For 11 crystals that contain oxygen I ran r2SCAN+rVV10 calculations in VASP 6.6.1. The table shows the resulting minimum direct gaps. The structures were relaxed beforehand with PBE+D3(BJ), not with the method used for these values. I didn't compute the mean atomic mass. It is simply worked out from the formula.

| crystal | mean atomic mass (u) | minimum direct gap (eV) |
|---|---|---|
| ZrPbBr2O2 (P4mm) | 81.7 | 2.531 |
| In2BrClO2 (Pmm2) | 62.8 | 2.704 |
| V2O5 (P2_1/m) | 26.0 | 1.990 |
| Si2CO2 (I-4m2) | 20.0 | 3.276 |
| NiO2 (P6_3/mmc) | 30.2 | 1.432 |
| V2O5 (P-1) | 26.0 | 2.208 |
| MgSnO2 (P4mm) | 43.8 | 2.299 |
| HgO (P3_221) | 108.3 | 1.529 |
| SnO (Cmc2_1) | 67.4 | 1.844 |
| SnO (Pmn2_1) | 67.4 | 2.138 |
| SnSO (P-4m2) | 55.6 | 1.127 |

As far as I can tell, the minimum direct gap doesn't follow the mean atomic mass here, in either direction. Of all the entries, Si2CO2 comes out with the largest minimum direct gap (3.276 eV), while the smallest minimum direct gap belongs to SnSO (1.127 eV).